All 11 films that contain oxygen in the table were run with PBE in Quantum ESPRESSO, and the columns give ionisation energy, band gap and electron affinity. Structures came from an earlier relaxation with PBEsol.

| crystal | crystal structure | film | ionisation energy (eV) | band gap (eV) | electron affinity (eV) |
|---|---|---|---|---|---|
| ZrO2(100) | P4_2/nmc | 9.0 Å | 5.08 | 3.065 | 2.02 |
| MgO(11-20) | P6_3/mmc | 7.0 Å | 5.31 | 3.059 | 2.25 |
| La2O3(0001) | P-3m1 | 6.0 Å | 5.54 | 3.886 | 1.66 |
| ZrHfO4(010) | P2_1/m | 3.6 Å | 6.06 | 3.637 | 2.43 |
| SiO2(100) | P2_1 | 13.1 Å | 6.43 | 1.679 | 4.75 |
| Y2Si2O7(010) | P2_1/c | 16.2 Å | 6.54 | 4.320 | 2.22 |
| Al2O3(0001) | – | 11 Å, Al at the surface | 6.57 | 4.851 | 1.72 |
| Ga2O3(0001) | R-3c | 9.0 Å | 6.89 | 2.944 | 3.94 |
| SnO2(0001) | P3_121 | 6.3 Å | 7.77 | 1.501 | 6.27 |
| TiO2(10-11) | P6_222 | 7.8 Å | 7.88 | 3.486 | 4.39 |
| GeO2(0001) | P3_121 | 9.5 Å | 8.21 | 3.594 | 4.61 |

In general, a larger band gap goes with a smaller electron affinity in this table. ZrHfO4(010) goes against this: its band gap is larger than that of ZrO2(100) (3.637 eV against 3.065 eV), yet its electron affinity is larger, 2.43 eV against 2.02 eV. Al2O3(0001) has the largest band gap here (4.851 eV), and SnO2(0001) the smallest (1.501 eV).